# The layer spacing and mean nearest-neighbour distance of sheets that contain titanium

Using PBE+D3(BJ) in VASP, the layer spacing and mean nearest-neighbour distance were calculated for 11 sheets that contain titanium, and these values make up the table below.

```
crystal         form  layer spacing (Å)  mean nearest-neighbour distance (Å)
Ti2CO2      3 layers              5.930                               1.8790
TiZnCl2O2   3 layers              8.120                               2.0940
TiIN        2 layers              8.892                               2.2729
TiRhCl6     2 layers              5.878                               2.3383
TiMo3Se2S6  2 layers              5.949                               2.4191
TiWSe2S2    2 layers              6.082                               2.4481
TiSnSe2S2   2 layers              5.912                               2.5053
Zr2TiSe5S   2 layers              5.968                               2.5742
HfTiSe4     3 layers              6.008                               2.5827
Hf2TiSe6    2 layers              6.040                               2.6063
TiWMo2Te8   2 layers             13.147                               2.7340
```

- The two ends of the range of layer spacing are TiWMo2Te8, with the largest layer spacing of 13.147 Å, and TiRhCl6, with the smallest layer spacing of 5.878 Å.
- Knowing the layer spacing of a crystal in this table does not give a clear indication of its mean nearest-neighbour distance.
- The crystals Ti2CO2 and Zr2TiSe5S show that a similar layer spacing does not mean a similar mean nearest-neighbour distance, since their layer spacing values are 5.930 Å and 5.968 Å but their mean nearest-neighbour distance values are 1.8790 Å and 2.5742 Å.
- If the table is split into the 6 crystals that contain selenium and the others, the mean layer spacing is 5.993 Å for the first group and 8.393 Å for the second.